The density and mean nearest-neighbour distance of 10 crystals that contain indium were calculated with PET-OMat-S. The program was UPET. The results are in the table. Note the mean atomic mass column. It is taken from the formula, not from the calculations.

| crystal | structure | density (g/cm³) | mean nearest-neighbour distance (Å) | mean atomic mass (u) |
|---|---|---|---|---|
| ZnInH3 | cubic perovskite | 5.2 | 2.0996 | 36.6 |
| Al2GaInN4 | Pm | 5.0 | 1.9355 | 36.8 |
| AlInP2 | P3m1 | 3.6 | 2.4299 | 50.9 |
| InCo3C | Pm-3m | 9.0 | 2.0744 | 60.7 |
| Al2Ga3In5As10 | Pm | 5.0 | 2.5422 | 79.3 |
| GaInSb2 | C222 | 6.8 | 2.9489 | 107.0 |
| AlInCu2Pt2 | P-6m2 | 12.2 | 2.5593 | 109.8 |
| GaIn3Sb4 | Pm | 5.4 | 2.7896 | 112.7 |
| InNiAu | P6_3/mmc | 12.0 | 2.7065 | 123.5 |
| InAu2Pd | P4/mmm | 14.2 | 2.9187 | 153.8 |

The mean nearest-neighbour distance ranges from 1.9355 Å for Al2GaInN4 to 2.9489 Å for GaInSb2. As a rule, the mean nearest-neighbour distance is larger in the crystals whose mean atomic mass is higher. The rule is not strict. Not every pair follows the trend. Take InNiAu and GaInSb2, with a mean atomic mass of 123.5 u and 107.0 u. The mean nearest-neighbour distance values are 2.7065 Å and 2.9489 Å. So the mean nearest-neighbour distance of InNiAu is smaller, against the trend.